**Calculated values of density of states near the Fermi level and distance to the site's neighbours for point defects in crystals that contain ruthenium**

We report the density of states near the Fermi level and distance to the site's neighbours of 8 point defects in crystals that contain ruthenium. Each value was calculated with PBE, as implemented in VASP 6.6.1.

```
crystal,crystal structure,defect,DOS within 0.4 eV of the Fermi level (states/eV per atom),mean distance to neighbours (Å)
Sr2TiRuO6,P4/mmm,"Ba-doped, cell of 40 atoms",0.388,2.84
PtRu5,P-6m2,"Ag-doped, +1.5% biaxial strain in the (0001) plane, cell of 24 atoms",1.091,2.75
BaSrRu2O6,Imm2,16.7% N,0.398,1.81
TaNbRu2,P4/mmm,"Hf-doped, cell of 32 atoms",0.849,2.73
IrRu4,P-3m1,4.17% Mn,0.894,2.66
NiPd2RuGe2,P-4m2,"Mn-doped, cell of 24 atoms",0.597,2.52
TaCo2Ru,P4/mmm,25% Pd,1.050,2.66
RhRu4,P6_3/mmc,16.7% Pt,0.976,2.72
```

The density of states near the Fermi level and the distance to the site's neighbours show no clear relation in this set. Values of the distance to the site's neighbours lie between 1.81 Å, for BaSrRu2O6 with 16.7% N, and 2.84 Å, for Ba-doped Sr2TiRuO6.